This table holds calculated minimum direct gap and mean nearest-neighbour distance for 7 crystals that contain oxygen. I ran the calculations in GPAW 26.7.0 at the SCAN level. The mean atomic mass in the table is not a calculated result. It follows from the formula.

```json
[
  {"crystal": "HfO2", "structure": "fluorite", "mean atomic mass (u)": 70, "minimum direct gap (eV)": 4.25, "mean nearest-neighbour distance (Å)": 2.1828},
  {"crystal": "SrHfO3", "structure": "cubic perovskite", "mean atomic mass (u)": 63, "minimum direct gap (eV)": 4.58, "mean nearest-neighbour distance (Å)": 2.2250},
  {"crystal": "LuNbO4", "structure": "P-4m2", "mean atomic mass (u)": 55, "minimum direct gap (eV)": 2.48, "mean nearest-neighbour distance (Å)": 2.0607},
  {"crystal": "LuY2ScO6", "structure": "P-6m2", "mean atomic mass (u)": 49, "minimum direct gap (eV)": 3.73, "mean nearest-neighbour distance (Å)": 2.1329},
  {"crystal": "ZrO2", "structure": "fluorite", "mean atomic mass (u)": 41, "minimum direct gap (eV)": 4.34, "mean nearest-neighbour distance (Å)": 2.1965},
  {"crystal": "NaCoO2", "structure": "R-3m", "mean atomic mass (u)": 28, "minimum direct gap (eV)": 2.37, "mean nearest-neighbour distance (Å)": 2.0300},
  {"crystal": "TiO2", "structure": "fluorite", "mean atomic mass (u)": 27, "minimum direct gap (eV)": 2.25, "mean nearest-neighbour distance (Å)": 2.0765}
]
```

The minimum direct gap ranges from 2.25 eV for TiO2 to 4.58 eV for SrHfO3. In most pairs of crystals, the one with the larger mean nearest-neighbour distance also has the larger minimum direct gap.

One deviation concerns TiO2 and LuNbO4: with 2.0765 Å against 2.0607 Å, TiO2 has the larger mean nearest-neighbour distance, yet its minimum direct gap, 2.25 eV, is smaller than the 2.48 eV of LuNbO4. The minimum direct gap shows no steady trend as the changing element moves down its group (TiO2 2.25 eV, ZrO2 4.34 eV, HfO2 4.25 eV).